The outward shift of the neighbours and maximum shift of a host atom of germanium vacancies in crystals that contain germanium

The table below lists the calculated outward shift of the neighbours and maximum shift of a host atom of 13 germanium vacancies in crystals that contain germanium. All values were obtained with Tersoff in LAMMPS 22 Jul 2025.

| crystal | crystal structure | defect | mean outward shift of neighbours (Å) | max. shift of a host atom (Å) |
|---|---|---|---|---|
| Si5Ge3 | Amm2 | Ge vacancy (site 2 of 2), cell of 31 atoms | -0.659 | 2.56 |
| Si3Ge7 | Imm2 | Ge vacancy (site 1 of 4), cell of 29 atoms | -0.636 | 2.42 |
| SiGe3 | P3m1 | Ge vacancy (site 9 of 9), cell of 35 atoms | -0.632 | 2.55 |
| SiGe | I-4m2 | Ge vacancy (next to 2 Ge and 2 Si), cell of 29 atoms | -0.119 | 0.56 |
| Si2Ge | P-3m1 | Ge vacancy, −1.2% biaxial strain in the (0001) plane, cell of 53 atoms | 0.057 | 0.24 |
| Si13Ge3 | Cm | Ge vacancy (next to 3 Ge and 1 Si), cell of 31 atoms | 0.089 | 0.19 |
| SiGe11 | Cm | Ge vacancy (site 7 of 11), cell of 23 atoms | 0.093 | 0.12 |
| SiGe6 | R-3m | Ge vacancy (site 6 of 6), cell of 55 atoms | 0.100 | 0.16 |
| SiGe4 | C2/m | Ge vacancy (site 4 of 4), cell of 29 atoms | 0.114 | 0.14 |
| SiGe7 | Pmn2_1 | Ge vacancy (site 2 of 7), cell of 31 atoms | 0.127 | 0.16 |
| Si5Ge | P3m1 | Ge vacancy (site 2 of 2), cell of 47 atoms | 0.131 | 0.17 |
| Si5Ge2 | R3m | Ge vacancy (site 3 of 4), cell of 41 atoms | 0.163 | 0.17 |
| Si7Ge | Pm | Ge vacancy (site 2 of 2), cell of 31 atoms | 0.173 | 0.22 |

- The maximum shift of a host atom ranges from 0.12 Å for the Ge vacancy in SiGe11 to 2.56 Å for the Ge vacancy in Si5Ge3.
- As a rule, though not without exceptions, the outward shift of the neighbours falls as the maximum shift of a host atom rises.
- The tendency does not hold everywhere. For the Ge vacancy in Si7Ge, the maximum shift of a host atom is 0.22 Å, above the 0.12 Å of the Ge vacancy in SiGe11, but the outward shift of the neighbours of the Ge vacancy in Si7Ge, 0.173 Å, is larger than that of the Ge vacancy in SiGe11, 0.093 Å.
- One more counterexample is found in the Ge vacancy in Si5Ge2 and the Ge vacancy in SiGe4. Even though the Ge vacancy in Si5Ge2 has the larger maximum shift of a host atom of the two (0.17 Å versus 0.14 Å), the outward shift of the neighbours of the Ge vacancy in Si5Ge2 is larger, at 0.163 Å compared with 0.114 Å.